## Table of volume per atom and density for crystals that contain palladium

For 10 crystals that contain palladium, we worked out the volume per atom and density. The method was MEAM, and the program was LAMMPS 22 Jul 2025. The table shows the values. Unlike the other columns, the mean atomic mass is not calculated. It is taken from the formula.

\begin{tabular}{lrrr}
\hline
crystal & volume per atom (Å³) & mean atomic mass (u) & density (g/cm³) \\
\hline
Al3Pd5 (Pbam) & 13.54 & 76.63 & 9.397 \\
Ni3Pd (Fm-3m) & 12.06 & 70.62 & 9.722 \\
Ni3Pd (P2\_1/m) & 12.05 & 70.62 & 9.733 \\
Ni2Pd (Immm) & 12.42 & 74.60 & 9.971 \\
Ni5Pd3 (Pm) & 12.65 & 76.59 & 10.053 \\
Co3Pd2 (R-3m) & 12.74 & 77.93 & 10.157 \\
TiPd3 (Cu3Au type) & 14.91 & 91.78 & 10.221 \\
CoPd (CsCl type) & 13.25 & 82.68 & 10.365 \\
CoPd (Imma) & 13.01 & 82.68 & 10.555 \\
VPd3 (I4/mmm) & 14.51 & 92.55 & 10.594 \\
\hline
\end{tabular}

TiPd3 has the largest volume per atom in the table, at 14.91 Å³. Ni3Pd (P2_1/m) has the smallest volume per atom, at 12.05 Å³. In most cases, a larger volume per atom goes with a higher mean atomic mass. There may be exceptions. The trend does not hold for Al3Pd5 and CoPd (Imma). Al3Pd5 has a volume per atom of 13.54 Å³ and CoPd (Imma) one of 13.01 Å³. Still, the mean atomic mass of Al3Pd5 is lower: 76.63 u against 82.68 u. The 4 crystals that contain nickel have a mean volume per atom of 12.29 Å³. For the rest, the mean is 13.66 Å³.